### Crystals of four elements: formation energy and mean nearest-neighbour distance

For 10 crystals of four elements, the formation energy and mean nearest-neighbour distance were calculated with WC in Quantum ESPRESSO. The results are listed in the table below. Unlike the calculated properties, the mean atomic mass requires nothing beyond the formula.

\begin{tabular}{lrrrr}
\hline
crystal & structure & mean atomic mass (u) & formation energy (eV/atom) & mean nearest-neighbour distance (Å) \\
\hline
TaWCN & P-6m2 & 97.70 & -0.6378 & 2.1884 \\
NaLiBi2O6 & R32 & 54.39 & -1.1101 & 2.0930 \\
NaRePb2O6 & Fm-3m & 71.96 & -1.4343 & 2.1014 \\
BaMg2AsP & P3m1 & 58.37 & -0.9651 & 2.7719 \\
Na4WMoO8 & F-43m & 35.70 & -2.1079 & 1.9608 \\
MgPbSeS & P3m1 & 85.63 & -0.7650 & 2.5754 \\
AlInBiP & P3m1 & 95.44 & -0.0649 & 2.5119 \\
Ba2NaReO6 & Fm-3m & 57.99 & -2.3714 & 2.1244 \\
AlGaCu2O4 & P-3m1 & 35.97 & -1.7234 & 1.8756 \\
NaAgBrCl & R3m & 61.55 & -1.0584 & 2.7949 \\
\hline
\end{tabular}

Of the crystals listed, AlInBiP has the highest formation energy, -0.0649 eV/atom, and Ba2NaReO6 has the lowest, -2.3714 eV/atom. As a rule, a higher mean atomic mass goes with a higher formation energy, though not in every case.

The tendency does not hold for NaRePb2O6 and BaMg2AsP. The mean atomic mass of NaRePb2O6, 71.96 u, is higher than that of BaMg2AsP, 58.37 u, but its formation energy, -1.4343 eV/atom, is lower than the -0.9651 eV/atom of BaMg2AsP. Averaged over the 5 crystals that contain oxygen, the formation energy is -1.7494 eV/atom, compared with -0.6982 eV/atom for the rest. With mean atomic masses of 58.37 u and 57.99 u, BaMg2AsP and Ba2NaReO6 are almost equal in mean atomic mass. Their formation energies, -0.9651 eV/atom and -2.3714 eV/atom, are not.